**Young's modulus, transverse speed of sound and mean nearest-neighbour distance across crystals of space group Cc**

Here we have 8 crystals of space group Cc, and for each one the table lists the Young's modulus, transverse speed of sound and mean nearest-neighbour distance, which we calculated with PBEsol in GPAW.

| crystal | Young's modulus (GPa) | transverse speed of sound (km/s) | mean nearest-neighbour distance (Å) |
|---|---|---|---|
| ZrSiN2O | 126.94 | 3.7 | 1.73 |
| Al3AsP2 | 110.57 | 3.9 | 2.38 |
| AlInO3 | 103.12 | 3.1 | 1.83 |
| TiGeN2O | 95.95 | 3.3 | 1.81 |
| Ge2PNO | 90.83 | 3.0 | 1.91 |
| HfGeN2O | 81.13 | 2.3 | 1.84 |
| SiGeAs2O | 58.91 | 2.4 | 1.99 |
| GaInS3 | 41.39 | 2.1 | 2.30 |

The Young's modulus spans from 41.39 GPa for GaInS3 up to 126.94 GPa for ZrSiN2O. So Young's modulus and transverse speed of sound tend to rise together, and a higher Young's modulus generally means a higher transverse speed of sound. Not every crystal fits, though. ZrSiN2O has a Young's modulus of 126.94 GPa against 110.57 GPa for Al3AsP2, but its transverse speed of sound, at 3.7 km/s, is lower than the 3.9 km/s of Al3AsP2.